**Calculated mean nearest-neighbour distance and surface energy of films with (010) faces**

The values of mean nearest-neighbour distance and surface energy in this table are calculated, not measured. They come from PET-OMat-S runs in UPET 0.3.1 for 9 films with (010) faces.

| crystal | crystal structure | film | mean nearest-neighbour distance (Å) | surface energy (J/m²) |
|---|---|---|---|---|
| TiCrO4(010) | Cmmm | 13.0 Å | 1.897 | 0.4 |
| HfO2(010) | P2_1/c | 7.7 Å | 2.018 | 2.5 |
| ZrHfN2(010) | C2/m | 4.8 Å | 2.090 | 2.0 |
| FeCo(010) | Cmmm | 6.0 Å | 2.422 | 2.3 |
| VWSi4(010) | Cmmm | 7.8 Å | 2.503 | 2.2 |
| HfSi(010) | Pnma | 5.6 Å | 2.549 | 1.8 |
| TiMoSi2(010) | P2_1/m | 4.0 Å | 2.551 | 1.8 |
| WMoSi4(010) | Pmmn | 15.7 Å | 2.574 | 2.2 |
| RuTe2(010) | Pnnm | 16.0 Å | 2.613 | 0.8 |

The surface energy ranges from 0.4 J/m² for TiCrO4(010) to 2.5 J/m² for HfO2(010). These data show no clear trend of mean nearest-neighbour distance with surface energy.